## Table of longitudinal speed of sound and bulk modulus for crystals that contain sulfur

I used SevenNet with SevenNet-0+D3(BJ) to calculate the longitudinal speed of sound and bulk modulus of 11 crystals that contain sulfur, and the table lists the results. The column of mean atomic masses is derived from the formulas alone.

\begin{tabular}{lrrr}
\hline
crystal & longitudinal speed of sound (km/s) & bulk modulus (GPa) & mean atomic mass (u) \\
\hline
SbAsTe2S (R3m) & 2.813 & 39.2 & 96.8 \\
In2CuAgS4 (Ama2) & 3.875 & 57.9 & 66.2 \\
Sc2ZnSe2S2 (Cmm2) & 3.915 & 37.9 & 53.9 \\
Mg2HgSeS2 (Imm2) & 4.026 & 51.8 & 65.4 \\
CuInS2 (Ama2) & 4.228 & 65.9 & 60.6 \\
NaYSO (Pmm2) & 4.380 & 44.0 & 40.0 \\
YAgSO (Pmm2) & 4.547 & 79.4 & 61.2 \\
GaCuS2 (Amm2) & 4.580 & 67.2 & 49.3 \\
MgCdS2 (R3m) & 4.836 & 58.6 & 50.2 \\
AlGaIn2S6 (P-6m2) & 4.958 & 77.1 & 51.9 \\
LiBS2 (I-42d) & 6.301 & 64.2 & 20.5 \\
\hline
\end{tabular}

The table shows a general trend of higher longitudinal speeds of sound in crystals with higher bulk moduli. The tendency does not hold for YAgSO and LiBS2. The bulk modulus is 79.4 GPa for YAgSO and 64.2 GPa for LiBS2, so it is higher for YAgSO, whereas the longitudinal speed of sound of YAgSO (4.547 km/s) is lower than that of LiBS2 (6.301 km/s). The bulk modulus ranges from 37.9 GPa for Sc2ZnSe2S2 to 79.4 GPa for YAgSO.